The table contains 7 crystals that contain gallium together with their effective electron mass, mean nearest-neighbour distance and band gap, which were calculated with r2SCAN in the unnamed code. Unlike the other columns, the mean atomic mass did not come from the calculations, since it follows from the formula alone.

| crystal | structure | electron mass (mₑ) | mean nearest-neighbour distance (Å) | mean atomic mass (u) | band gap (eV) |
|---|---|---|---|---|---|
| Ga3In2N5 | C2 | 0.103 | 1.9916 | 50.9 | 1.0 |
| AlGaSbP | Pmm2 | 0.164 | 2.4694 | 62.4 | 0.6 |
| Sc4Ga3InN8 | P2/m | 0.167 | 2.1179 | 38.5 | 1.2 |
| Zn3GaInO6 | R3m | 0.220 | 1.9713 | 43.3 | 1.6 |
| MgAlGaSe4 | I-4 | 0.238 | 2.4293 | 62.4 | 2.9 |
| Lu3GaO6 | R3 | 0.381 | 2.0701 | 69.1 | 4.5 |
| GaBiTeO6 | P312 | 0.499 | 1.9872 | 55.8 | 2.8 |

At the top end, the effective electron mass of GaBiTeO6 was 0.499 mₑ. At the bottom end was Ga3In2N5, with an effective electron mass of 0.103 mₑ. When the crystals were compared, those with a larger band gap mostly also had a larger effective electron mass.

The trend was broken by Ga3In2N5 and AlGaSbP: although the band gap of Ga3In2N5 (1.0 eV) was larger than that of AlGaSbP (0.6 eV), its effective electron mass (0.103 mₑ) was smaller than that of AlGaSbP (0.164 mₑ). Splitting the table into the 3 crystals that contain oxygen and the rest gave a mean effective electron mass of 0.367 mₑ for the first group and 0.168 mₑ for the second. It should be kept in mind that calculations of this kind cannot tell whether every one of these crystals can be made. Some have only been proposed on paper.